What follows is a table of mean nearest-neighbour distance, density and band gap for 7 crystals of space group Cm that contain antimony, computed with the unnamed plane-wave code at the r2SCAN level. The mean atomic mass listed here follows from the formula and is therefore independent of the calculations.

| crystal | mean nearest-neighbour distance (Å) | density (g/cm³) | mean atomic mass (u) | band gap (eV) |
|---|---|---|---|---|
| GaInB2Sb4 | 2.4191 | 5.9 | 86.65 | 0.0 |
| GaInSbAs | 2.5700 | 5.5 | 95.31 | 0.0 |
| In4SbAs2P | 2.6240 | 5.4 | 95.23 | 0.0 |
| Ga4SbAs2P | 2.4289 | 5.1 | 72.68 | 0.4 |
| Ga4SbP3 | 2.3875 | 4.6 | 61.70 | 0.7 |
| Zn3Al3Sb2AsSe3 | 2.4787 | 4.6 | 69.37 | 1.0 |
| Al4SbAs2P | 2.4408 | 3.6 | 51.31 | 1.2 |

Of all entries, GaInB2Sb4 has the highest density, at 5.9 g/cm³, while Al4SbAs2P has the lowest density, at 3.6 g/cm³. The densities and band gaps in the table broadly move in opposite directions, so that a crystal with a higher density usually has a smaller band gap.